I've put the band gaps of 7 crystals that contain germanium into the table below. The figures come from HSE06@PBE calculations run in GPAW. These calculations start from structures relaxed earlier with PBEsol. The mean atomic mass follows from the formula alone and needs no calculation of this kind.

| crystal | structure | mean atomic mass (u) | band gap (eV) |
|---|---|---|---|
| ZrGeTe4 | Cmc2_1 | 112.4 | 0.6 |
| GeSnO2 | P2_1/m | 55.8 | 0.8 |
| SiGeSn2O8 | Cmm2 | 38.8 | 3.3 |
| Si7Ge | Amm2 | 33.7 | 1.1 |
| GeSiC2 | P6_3mc | 31.2 | 3.2 |
| GeCO4 | P1 | 24.8 | 6.1 |
| SiGeCO6 | P2 | 23.2 | 6.4 |

Of all the crystals here, SiGeCO6 has the largest band gap (6.4 eV) and ZrGeTe4 the smallest (0.6 eV). If you compare two crystals, the one with the higher mean atomic mass usually has the smaller band gap. SiGeSn2O8 has a higher mean atomic mass than Si7Ge (38.8 u against 33.7 u), but its band gap, 3.3 eV, is larger than that of Si7Ge, 1.1 eV.